Summary of maximum shift of a host atom and outward shift of the neighbours for point defects in crystals that contain silicon

This memo reports the maximum shift of a host atom and outward shift of the neighbours of 19 point defects in crystals that contain silicon. All values were calculated with PET-OMAD-S using UPET 0.3.1.

\begin{tabular}{lrrrr}
\hline
crystal & crystal structure & defect & max. shift of a host atom (Å) & mean outward shift of neighbours (Å) \\
\hline
Si5Sn & P2\_1/m & Si vacancy (site 3 of 5), cell of 23 atoms & 1.93 & -0.5 \\
SiGe2Sn & P3m1 & Sn vacancy, cell of 35 atoms & 0.71 & -0.6 \\
SiS2 & I-42d & S vacancy, cell of 29 atoms & 0.58 & -0.3 \\
SiGe & P-6m2 & Ge vacancy (next to 4 Ge), cell of 31 atoms & 0.49 & -0.3 \\
SiPb2Se4 & P2\_1/c & Se vacancy (site 4 of 4), cell of 27 atoms & 0.34 & -0.3 \\
Pt2Si3 & P6\_3/mmc & Si-on-Pt antisite, cell of 30 atoms & 0.31 & 0.0 \\
Si7Ge & I-42m & Ge vacancy, cell of 31 atoms & 0.25 & -0.2 \\
Pt4SiGe3 & Pm & Pt vacancy (site 1 of 4), cell of 31 atoms & 0.22 & -0.1 \\
ZrTiSi2Ge2 & F222 & Ge-on-Ti antisite, cell of 36 atoms & 0.21 & 0.2 \\
CaSiO3 & P-1 & O vacancy (site 4 of 9), cell of 29 atoms & 0.19 & -0.2 \\
Pd2Si & P-62m & Pd-on-Si antisite (site 2 of 2), cell of 27 atoms & 0.15 & 0.1 \\
SiGe5Sn2 & R3m & Ge-on-Sn antisite (next to 4 Ge), cell of 32 atoms & 0.13 & -0.1 \\
TiSi2 & Cmcm & Si vacancy (8-fold site), cell of 29 atoms & 0.12 & 0.0 \\
Ta2Si & I4/mcm & Si-on-Ta antisite, cell of 24 atoms & 0.11 & 0.0 \\
SiGeSe2S2 & C2 & Ge-on-Si antisite, cell of 30 atoms & 0.09 & 0.1 \\
CoNiSi4 & R-3m & Ni-on-Si antisite (10-fold site), cell of 24 atoms & 0.07 & 0.0 \\
Si5GeC6 & P3m1 & Ge-on-Si antisite (site 4 of 5), cell of 48 atoms & 0.06 & 0.1 \\
W2MoSi4Ge2 & Cm & Mo-on-Ge antisite (next to 3 Ge, 3 Mo, 2 Si and 2 W), cell of 27 atoms & 0.05 & 0.0 \\
SnGeSiC & P3m1 & Si-on-Ge antisite, cell of 36 atoms & 0.03 & 0.0 \\
\hline
\end{tabular}

Of the crystals in the table, the Si vacancy in Si5Sn has the largest maximum shift of a host atom, at 1.93 Å, and the Si-on-Ge antisite in SnGeSiC has the smallest, at 0.03 Å. As a rule, though not without exceptions, the crystals with the larger outward shift of the neighbours are those with the smaller maximum shift of a host atom. The tendency is not followed by the Ge-on-Ti antisite in ZrTiSi2Ge2 and the Ni-on-Si antisite in CoNiSi4. Here the Ge-on-Ti antisite in ZrTiSi2Ge2 has the larger outward shift of the neighbours, 0.2 Å compared with 0.0 Å, while its maximum shift of a host atom of 0.21 Å is larger than the value of 0.07 Å for the Ni-on-Si antisite in CoNiSi4. A second exception is given by the Pd-on-Si antisite in Pd2Si and the Mo-on-Ge antisite in W2MoSi4Ge2. Of the two, the larger outward shift of the neighbours belongs to the Pd-on-Si antisite in Pd2Si (0.1 Å, against 0.0 Å for the Mo-on-Ge antisite in W2MoSi4Ge2), while its maximum shift of a host atom of 0.15 Å is nonetheless larger than the 0.05 Å of the Mo-on-Ge antisite in W2MoSi4Ge2. Separating the 4 crystals that contain tin from the rest gives mean maximum shifts of a host atom of 0.70 Å and 0.22 Å, respectively.